### Computed maximum atomic spin moment and gap between filled and empty levels for point defects in crystals that contain phosphorus

For 7 point defects in crystals that contain phosphorus we calculated the maximum atomic spin moment and gap between filled and empty levels with PBEsol+D3, using SIESTA 5.4.2. The results are collected in the table below. The structures were not relaxed in this step but had already been optimised with r2SCAN.

```
crystal    crystal structure                                                   defect  max. spin moment of an atom (μB)  gap between filled and empty levels (eV)
Sr3P2O8                 R-3m                              P vacancy, cell of 51 atoms                              0.26                                       0.9
Mg2InPN4              Pmn2_1                               Ge-doped, cell of 64 atoms                              0.28                                       0.0
CsSbP2O8                 P-3                              P vacancy, cell of 35 atoms                              0.58                                       1.0
AlIn2As2P               Imm2                             In vacancy, cell of 29 atoms                              0.33                                       0.0
BPO4                     I-4                              P vacancy, cell of 29 atoms                              0.22                                       0.0
MgSiP2O8                Amm2                P vacancy (site 2 of 2), cell of 23 atoms                              0.78                                       0.0
SiP                        –  Si-on-P antisite (site 3 of 3), sheet, cell of 36 atoms                              0.50                                       0.3
```

Of the crystals considered, the P vacancy in MgSiP2O8 has the largest maximum atomic spin moment, at 0.78 μB, whereas the P vacancy in BPO4, at 0.22 μB, has the smallest. The maximum atomic spin moment gives no useful indication of the gap between filled and empty levels for the crystals listed here.